### Table of band gaps, crystals of four elements

We calculated band gaps for 9 crystals of four elements. The runs used PBE0@PBE in GPAW. Results are in the table. Structures were not relaxed in these runs. They had been relaxed earlier with PBE. The mean atomic mass is not a calculated result. It follows from the formula.

```
crystal    structure  mean atomic mass (u)  band gap (eV)
CsLiMoO4       F-43m                  42.8          6.843
Hf2SiGeO8       Cmm2                  48.8          5.167
BaLaInO4        I4mm                  65.0          5.161
Ba2HgB2O6       R-3m                  53.9          3.941
NaLi6BiO6       R-3m                  26.4          3.532
CdSbS2Cl        Pnma                  66.7          3.117
AgHgAsS3          Cc                  79.9          2.706
AlGaIn2P4       P3m1                  56.3          2.091
ZnPbSeS         Pmm2                  95.9          1.746
```

In most cases, a higher mean atomic mass goes with a smaller band gap. Compare Hf2SiGeO8 and NaLi6BiO6. Mean atomic mass: 48.8 u and 26.4 u. Band gap: 5.167 eV and 3.532 eV. So Hf2SiGeO8 has the higher mean atomic mass but the larger band gap. Mean band gap: 4.929 eV for the 5 crystals that contain oxygen, 2.415 eV for the rest.